Computed values of elastic constant C11, elastic constant C13, elastic constant C33 and density for crystals that contain silicon

Below are 6 crystals that contain silicon with their elastic constant C11, elastic constant C13, elastic constant C33 and density. All values are calculated, with r2SCAN in VASP 6.6.1.

<table>
<tr><th>crystal</th><th>C11 (GPa)</th><th>C13 (GPa)</th><th>C33 (GPa)</th><th>density (g/cm³)</th></tr>
<tr><td>ZrSiO4 (I4_1/amd)</td><td>421</td><td>154</td><td>480</td><td>4.629</td></tr>
<tr><td>Co3PdSi4 (R3)</td><td>353</td><td>159</td><td>368</td><td>7.210</td></tr>
<tr><td>TiNb2SiC4 (P3m1)</td><td>298</td><td>167</td><td>228</td><td>4.972</td></tr>
<tr><td>Si2Ge (P3m1)</td><td>186</td><td>36</td><td>195</td><td>3.408</td></tr>
<tr><td>SiGe (wurtzite)</td><td>178</td><td>26</td><td>209</td><td>3.909</td></tr>
<tr><td>SrSi2 (I4/mmm)</td><td>48</td><td>-4</td><td>119</td><td>2.728</td></tr>
</table>

The density ranges from 2.728 g/cm³ for SrSi2 to 7.210 g/cm³ for Co3PdSi4. The density tends to grow with the elastic constant C13, with some exceptions. One deviation concerns TiNb2SiC4 and Co3PdSi4: with 167 GPa against 159 GPa, TiNb2SiC4 has the higher elastic constant C13, yet its density, 4.972 g/cm³, is lower than the 7.210 g/cm³ of Co3PdSi4.